Calculated Sommerfeld coefficient, quasiparticle mass enhancement and maximum lasting d-shell moment for a set of crystals of space group R-3m

Tabulated are calculated Sommerfeld coefficient, quasiparticle mass enhancement and maximum lasting d-shell moment (PBEsol+DMFT, w2dynamics) for 13 crystals of space group R-3m. Structures were relaxed beforehand with r2SCAN. The DMFT results are for the paramagnetic state at 600 K.

<table>
<tr><th>crystal</th><th>Sommerfeld coefficient γ (mJ/(K²·mol of atoms))</th><th>mass enhancement</th><th>max. lasting moment of a d shell (μB)</th></tr>
<tr><td>NiCuO2</td><td>9.089</td><td>3.678</td><td>1.4</td></tr>
<tr><td>Fe4C3O</td><td>9.114</td><td>2.570</td><td>1.3</td></tr>
<tr><td>VGaSe2</td><td>1.824</td><td>1.462</td><td>0.5</td></tr>
<tr><td>Ti2Co3Pt3</td><td>3.382</td><td>1.704</td><td>0.5</td></tr>
<tr><td>MnB2</td><td>1.924</td><td>1.517</td><td>0.4</td></tr>
<tr><td>Ba2HfNbO6</td><td>0.800</td><td>1.316</td><td>0.3</td></tr>
<tr><td>NiIr</td><td>5.060</td><td>1.372</td><td>0.2</td></tr>
<tr><td>Pd</td><td>8.053</td><td>1.303</td><td>0.1</td></tr>
<tr><td>TiAlN2</td><td>0.950</td><td>1.246</td><td>0.1</td></tr>
<tr><td>ZrNbC2</td><td>0.779</td><td>1.037</td><td>0.1</td></tr>
<tr><td>AlNi</td><td>1.007</td><td>1.209</td><td>0.0</td></tr>
<tr><td>CoNi2RuSi8</td><td>0.631</td><td>1.057</td><td>0.0</td></tr>
<tr><td>Ti2GaC</td><td>0.882</td><td>1.099</td><td>0.0</td></tr>
</table>

Maximum lasting d-shell moment and quasiparticle mass enhancement tend to increase together across the table. The trend does not hold for ZrNbC2 and AlNi: with a larger maximum lasting d-shell moment (0.1 μB against 0.0 μB), ZrNbC2 has a smaller quasiparticle mass enhancement (1.037 against 1.209). Crystals that contain oxygen (3 in total) average 1.0 μB in maximum lasting d-shell moment, the others 0.2 μB.